For 9 crystals of space group R-3, the band gap, mean nearest-neighbour distance and density were calculated with PBEsol, using VASP. The values are collected below. Mean atomic masses are given for comparison. They follow from the formula and are not an output of the calculations.

```
crystal    band gap (eV)  mean atomic mass (u)  mean nearest-neighbour distance (Å)  density (g/cm³)
ZrTa6              0.000                   168                                 2.82           15.358
AsTe3H             0.000                    92                                 2.36            6.704
AgBiO3             0.000                    73                                 2.17            8.409
TaW6               0.000                   183                                 2.73           19.112
NiPtF6             0.961                    46                                 1.96            6.444
La2TiSnO6          1.141                    54                                 2.09            6.322
LaMg2TaO6          4.290                    46                                 2.04            6.039
LiTaO3             4.395                    47                                 1.96            7.036
AlGaF6             6.120                    26                                 1.82            3.859
```

Sorting by mean nearest-neighbour distance roughly sorts by band gap as well, but in the opposite direction. One case against the tendency: LaMg2TaO6 has a mean nearest-neighbour distance of 2.04 Å and NiPtF6 one of 1.96 Å, but the band gap of LaMg2TaO6 (4.290 eV) is larger than that of NiPtF6 (0.961 eV).